## Crystals of three elements: band gap and mean nearest-neighbour distance

For 10 crystals of three elements, band gap and mean nearest-neighbour distance were calculated with vdW-DF-C09 using SIESTA. The results are listed below. Unlike the other columns, mean atomic mass follows from the formula alone.

```
crystal	structure	band gap (eV)	mean nearest-neighbour distance (Å)	mean atomic mass (u)
In2Cu3Bi	Amm2	0.00	2.65	105
Al4NiOs3	Im-3m	0.00	2.58	92
SnPbO2	P4/nmm	0.51	2.29	89
IrSO	Cmmm	0.00	2.10	80
VMoSe5	I4mm	0.00	2.33	77
LiPbN	P4_2/mmc	0.00	2.15	76
Mo2TeS3	P3m1	0.25	2.47	69
SrSnO3	Imma	1.60	2.16	51
Ge2SnO6	C2/c	1.63	1.81	40
CaSiF6	Fm-3m	7.35	1.78	23
```

Band gap and mean atomic mass tend to move in opposite directions: where band gap is larger, mean atomic mass is usually lower. SnPbO2 and LiPbN run against this tendency. SnPbO2 has the larger band gap, 0.51 eV against 0.00 eV, yet its mean atomic mass is higher: 89 u against 76 u.